**Formation energy and Young's modulus: results for crystals that contain zinc**

We ran PET-OMAD-S calculations in UPET for 15 crystals that contain zinc. The table shows the resulting formation energy and Young's modulus.

```
crystal             formation energy (eV/atom)  Young's modulus (GPa)
Zn2Cd4TeS5 (P3m1)                      -0.6099                  50.77
Zn4Cd6TeSe3S6 (P1)                     -0.6290                  55.70
ZnCd4S5 (Cm)                           -0.6644                  52.91
Zn2Cd4Se3S3 (Pm)                       -0.6200                  51.86
ZnAg3 (Cu3Au type)                     -0.0473                 100.53
NaZn3 (Cu3Au type)                      0.1583                  55.98
Zn5Ga3 (R-3m)                           0.0376                  52.30
Mg2Zn2Te3Se (Fmm2)                     -0.6719                  44.40
Mg2Zn2CdS5 (I-4m2)                     -1.0142                  59.34
Sc2ZnS4 (spinel)                       -1.6444                  99.25
Mg5ZnTe6 (P31m)                        -0.7503                  33.35
ZnH4SeN2 (P2_1)                        -0.3430                  40.22
YZnAu (I4mm)                           -0.5620                  59.38
Y2Zn2AuPt (P4mm)                       -0.6612                  70.63
ZnCu3S4 (P-43m)                        -0.3373                  44.62
```

Across the table, the formation energy ranges from -1.6444 eV/atom for Sc2ZnS4 to 0.1583 eV/atom for NaZn3. The formation energy and the Young's modulus show no clear relation in this table. For the 7 crystals that contain sulfur, the formation energy averages -0.7885 eV/atom. The remaining crystals average -0.3550 eV/atom.